The table lists the maximum shift of a host atom, outward shift of the neighbours and defect formation energy of 6 point defects in crystals that contain oxygen, calculated with PBEsol in VASP.

```
crystal	crystal structure	defect	max. shift of a host atom (Å)	mean outward shift of neighbours (Å)	defect formation energy (eV)
KYSO	Pmm2	Y-on-K antisite, cell of 32 atoms	0.4	-0.390	-0.33
MgZn3O4	Pm	Zn vacancy (site 2 of 3), cell of 31 atoms	0.2	0.203	5.84
TiNbPb2O6	P4/mmm	O vacancy (next to 2 Nb), cell of 29 atoms	0.2	0.057	5.28
GaAgO2	R-3m	Ag-on-Ga antisite, cell of 28 atoms	0.2	0.151	5.73
Na2SO4	Cmcm	Na vacancy (4-fold site), cell of 27 atoms	0.1	0.055	4.73
Zr3HfO8	Amm2	Hf-on-Zr antisite (site 1 of 2), cell of 24 atoms	0.0	-0.019	-0.29
```

Ordered by outward shift of the neighbours, the crystals fall in exactly the same sequence as when ordered by defect formation energy. Of all entries, the outward shift of the neighbours is largest for the Zn vacancy in MgZn3O4, at 0.203 Å, and smallest for the Y-on-K antisite in KYSO, at -0.390 Å. The energies refer to neutral defects and to atoms taken from or given to the pure elements.